Volume per atom and density of crystals of space group P4/mmm

Below are volume per atom and density of 12 crystals of space group P4/mmm. None of the values is measured. They were computed in LAMMPS 22 Jul 2025 with MEAM. Unlike the other columns, the mean atomic mass is taken from the formula.

| crystal | mean atomic mass (u) | volume per atom (Å³) | density (g/cm³) |
|---|---|---|---|
| FeCo6Ni7 | 58.6 | 11.19 | 8.70 |
| Mn2FeCo9 | 58.0 | 11.22 | 8.59 |
| MnFe2Co9 | 58.1 | 11.28 | 8.55 |
| FeCo3 | 58.2 | 11.31 | 8.54 |
| Fe13Co3 | 56.4 | 11.65 | 8.04 |
| MnFe2Ni2 | 56.8 | 11.67 | 8.09 |
| Mn2FeCo | 56.2 | 11.68 | 7.98 |
| MnFe3Co2 | 56.7 | 11.75 | 8.01 |
| Mn2FeNi | 56.1 | 11.86 | 7.86 |
| MnFe3 | 55.6 | 11.87 | 7.78 |
| AlNi | 42.8 | 11.91 | 5.97 |
| LiMg | 15.6 | 19.77 | 1.31 |

The density and the volume per atom tend to move in opposite directions. Crystals with a higher density mostly have a smaller volume per atom. The trend fails for MnFe2Ni2 and Fe13Co3. By density, MnFe2Ni2 is ahead: 8.09 g/cm³ against 8.04 g/cm³. By volume per atom, the result is larger for MnFe2Ni2: 11.67 Å³ against 11.65 Å³. At the top of the volume per atom range is LiMg, with 19.77 Å³. At the bottom is FeCo6Ni7, with 11.19 Å³.